A table of point defects in crystals that contain nitrogen with maximum shift of a host atom, outward shift of the neighbours and defect formation energy

Here are 10 point defects in crystals that contain nitrogen. We calculated their maximum shift of a host atom, outward shift of the neighbours and defect formation energy with PBEsol, using VASP.

```
crystal     crystal structure                                               defect  max. shift of a host atom (Å)  mean outward shift of neighbours (Å)  defect formation energy (eV)
AlGa4In3N8                 Pm    Al-on-Ga antisite (site 2 of 4), cell of 32 atoms                          0.049                                 -0.05                        -1.593
TiMoCN                   P3m1     C-on-N antisite (next to 6 Mo), cell of 32 atoms                          0.083                                 -0.03                         1.234
ZrHf4N5                  I4/m  N vacancy (next to 4 Hf and 2 Zr), cell of 29 atoms                          0.038                                  0.03                         3.507
Hf2TiNbN4                Pmmm                  Nb-on-Ti antisite, cell of 32 atoms                          0.050                                  0.05                         1.356
TaN                     P-62m           Ta vacancy (6-fold site), cell of 35 atoms                          0.103                                  0.06                         4.041
NbMoN2                  P-6m2                         Nb vacancy, cell of 35 atoms                          0.100                                  0.09                         0.665
AlGaAsN                  P3m1                         Ga vacancy, cell of 35 atoms                          0.435                                  0.15                        -0.343
AlB4Sb4N                  R3m     Al-on-B antisite (site 3 of 4), cell of 30 atoms                          0.267                                  0.24                         1.152
InAlN2                  I-42d                         Al vacancy, cell of 31 atoms                          0.255                                  0.25                         9.645
Sc5In2N7                 C2/m     In-on-N antisite (site 2 of 4), cell of 28 atoms                          0.303                                  0.27                         9.822
```

For the outward shift of the neighbours, the two ends are the In-on-N antisite in Sc5In2N7 at 0.27 Å and the Al-on-Ga antisite in AlGa4In3N8 at -0.05 Å. Now compare the maximum shift of a host atom with the outward shift of the neighbours. A larger maximum shift of a host atom mostly comes with a larger outward shift of the neighbours. But look at the Ga vacancy in AlGaAsN and the Al vacancy in InAlN2. The Ga vacancy in AlGaAsN has the larger maximum shift of a host atom, 0.435 Å against 0.255 Å. Yet its outward shift of the neighbours is smaller: 0.15 Å against 0.25 Å. The defect energies are for neutral defects. The reference is the pure elements, which the atoms are exchanged with.